### Computed energy above the bulk, ionisation energy and maximum atomic spin moment, sheets that contain manganese

For 12 sheets that contain manganese, energy above the bulk, ionisation energy and maximum atomic spin moment were calculated with rev-vdW-DF2, using VASP 6.6.1. The results are collected below.

| crystal | form | energy above the bulk (J/m²) | ionisation energy (eV) | max. spin moment of an atom (μB) |
|---|---|---|---|---|
| MnPtS4 | 2 layers | 0.39 | 5.9 | 2.9 |
| MnBi2Te4 | single layer | 0.33 | 4.9 | 4.2 |
| MnGeP2Se6 | single layer | 0.27 | 5.2 | 4.2 |
| TiMnI6 | 2 layers | 0.25 | 5.7 | 4.2 |
| MnNiP2S6 | single layer | 0.30 | 5.4 | 4.2 |
| MnBi2S4 | 2 layers | 0.29 | 5.7 | 4.3 |
| MnI2 | 3 layers | 0.23 | 5.5 | 4.3 |
| MnGeCl6 | single layer | 0.20 | 6.4 | 4.4 |
| MnSnCl6 | single layer | 0.19 | 6.6 | 4.4 |
| MnNi2Cl6 | 2 layers | 0.24 | 6.3 | 4.4 |
| MnCl2 | single layer | 0.21 | 6.4 | 4.4 |
| MnH2O2 | 2 layers | 0.48 | 2.1 | 4.5 |

For most crystals, the higher the energy above the bulk, the lower the ionisation energy. Compare MnPtS4 and MnGeP2Se6. With 0.39 J/m², the energy above the bulk of MnPtS4 is higher than the 0.27 J/m² of MnGeP2Se6, yet its ionisation energy, 5.9 eV, is higher than 5.2 eV. The highest energy above the bulk belongs to MnH2O2 with 0.48 J/m², the lowest energy above the bulk to MnSnCl6 with 0.19 J/m².